## Substitution energy and maximum atomic spin moment for a set of point defects in crystals that contain sulfur

Calculations with rVV10, performed in the unnamed plane-wave code, yield the substitution energy and maximum atomic spin moment of the 12 point defects in crystals that contain sulfur listed below.

```
crystal,crystal structure,defect,substitution energy (eV),max. spin moment of an atom (μB)
GaS,R-3m,"Ge-doped, cell of 28 atoms",1.8,0.120
Bi2Te2S,R-3m,"Si-doped, cell of 35 atoms",1.4,0.180
SnS2,P6_3mc,"B-doped, cell of 24 atoms",2.3,0.257
VMoTe3S,P3m1,"I-doped, cell of 24 atoms",-0.5,0.715
ZrSnS4,P-3m1,"V-doped, cell of 24 atoms",2.9,0.998
NbS2,P6_3/mmc,"V-doped, cell of 24 atoms",0.6,1.137
WS2,P6_3/mmc,"Mn-doped, cell of 24 atoms",1.6,1.139
VPt3S8,P-3m1,"Ta-doped, cell of 36 atoms",-0.9,1.229
SiS2,CdI2 type,"Fe-doped, cell of 27 atoms",0.5,1.730
MoS2,P6_3/mmc,"Fe-doped, cell of 24 atoms",2.7,1.795
Pt5Se8S2,Cm,"Cr-doped, cell of 30 atoms",-0.2,2.563
HfS2,CdI2 type,"Mn-doped, cell of 27 atoms",3.5,2.879
```

A relation between the substitution energy and the maximum atomic spin moment is not apparent from these data. With respect to the maximum atomic spin moment, the extremes are Mn-doped HfS2 at 2.879 μB and Ge-doped GaS at 0.120 μB.

The defects are neutral, and their energies refer to atoms exchanged with the pure elements.